**Table of volume per atom and formation energy: crystals of three elements**

This table covers 11 crystals of three elements. Their volume per atom and formation energy come from r2SCAN calculations run in the unnamed code. The mean atomic mass column is derived from each formula rather than computed.

| crystal | volume per atom (Å³) | formation energy (eV/atom) | mean atomic mass (u) |
|---|---|---|---|
| TiSi3O8 (I-42d) | 18.4 | -3.05 | 21.7 |
| Ta6NbC7 (Immm) | 11.1 | -0.74 | 90.2 |
| Ta2CN (Cm) | 11.1 | -0.84 | 97.0 |
| Ti3NbN4 (Pmmm) | 9.8 | -1.74 | 36.6 |
| Nb3Co7Mo3 (R3m) | 12.9 | 0.00 | 75.3 |
| Au8Ge3Pb (P-4m2) | 20.5 | 0.21 | 166.7 |
| La2SbTe3 (P4/nmm) | 32.0 | -1.55 | 130.4 |
| GaInSb2 (R-3m) | 25.9 | 0.02 | 107.0 |
| W2SiC (R-3m) | 12.6 | 0.14 | 101.9 |
| CoNi2B3 (C2/m) | 7.8 | -0.26 | 34.8 |
| InCuSn2 (P-6m2) | 23.6 | 0.20 | 103.9 |

- The volume per atom ranges from 7.8 Å³ for CoNi2B3 to 32.0 Å³ for La2SbTe3.
- The mean atomic mass and the volume per atom mostly rise together across the table.
- The tendency fails for Ta6NbC7 and TiSi3O8. Although Ta6NbC7 has the higher mean atomic mass, 90.2 u against 21.7 u, its volume per atom of 11.1 Å³ is smaller than the 18.4 Å³ of TiSi3O8.
- For W2SiC, the mean atomic mass is 101.9 u and the volume per atom 12.6 Å³. For InCuSn2, these are 103.9 u and 23.6 Å³, close in the first but not in the second.